Each of the 9 point defects in crystals that contain sulfur in the table was calculated with PET-OMat-S+D3(BJ) using UPET, and the columns give their distance to the site's neighbours and substitution energy.

```
crystal     crystal structure                             defect  mean distance to neighbours (Å)  substitution energy (eV)
Cd2HgTe2S                P3m1          I-doped, cell of 24 atoms                            3.055                      −0.4
W2Se3S                   P3m1         Te-doped, cell of 24 atoms                            2.706                       1.3
ZrHf2Se4S2                  –  Sc-doped, sheet, cell of 27 atoms                            2.674                       0.0
MoTeS                       –  Br-doped, sheet, cell of 36 atoms                            2.573                      −0.2
WMoS4                   P-3m1         Sb-doped, cell of 48 atoms                            2.538                       5.5
ZrTiS4                  P-3m1         Nb-doped, cell of 24 atoms                            2.476                       1.6
KPt2S3                   R-3m         Se-doped, cell of 24 atoms                            2.472                       0.3
ZnS               zinc blende         Mn-doped, cell of 32 atoms                            2.368                       0.4
ZnHgS2                   P3m1         Al-doped, cell of 36 atoms                            2.264                      −2.3
```

No clear trend links the substitution energy to the distance to the site's neighbours among the entries listed. Of the crystals listed, Sb-doped WMoS4 has the highest substitution energy, 5.5 eV, and Al-doped ZnHgS2 the lowest, −2.3 eV.